## Computed values for films that contain titanium: density of states near the Fermi level and work function

For 14 films that contain titanium we have calculated the density of states near the Fermi level and work function with PBEsol, using VASP, and the results are collected in the following table. All crystal structures were first relaxed with a different method, namely PBE, and then used in these calculations.

```
crystal	crystal structure	film	DOS within 0.2 eV of the Fermi level (states/eV per atom)	work function (eV)
TiW5(010)	Cmmm	20.2 Å	0.59	4.97
Hf3Ti2C5(001)	–	12 Å, Ti at the surface	0.18	4.92
TiNb3V2(010)	–	14 Å, Ti at the surface	1.55	4.65
TiNiCu(110)	I4mm	6.6 Å	0.78	4.55
Ti3Se4(0001)	P6_3/m	8.9 Å	0.85	4.54
Ti2AlCu(110)	Pmmm	9.3 Å	1.18	4.38
TiNbSi2Ge2(100)	C2	8.6 Å	0.58	4.37
Ti3Ag(111)	Cu3Au type	4.7 Å	1.64	4.21
TiVGe4(110)	F222	8.6 Å	0.63	4.08
ZrTiSi4(110)	F222	6.4 Å	0.54	4.04
Ti2Ag(001)	–	12 Å, Ag at the surface	1.17	3.81
Ti4CS(100)	I-4m2	8.9 Å	0.77	3.56
KTiS2(11-20)	R-3m	7.3 Å	0.50	3.00
ZrTiSi2(010)	Pmn2_1	20.3 Å	0.50	2.66
```

Between the work function and the density of states near the Fermi level no clear relation can be seen in this table. Compare Ti2AlCu(110) and TiNbSi2Ge2(100), whose work function values, 4.38 eV and 4.37 eV, nearly coincide. The density of states near the Fermi level is 1.18 states/eV per atom for Ti2AlCu(110) and 0.58 states/eV per atom for TiNbSi2Ge2(100), a clear difference. The work function spans a range from 2.66 eV for ZrTiSi2(010) up to 4.97 eV for TiW5(010).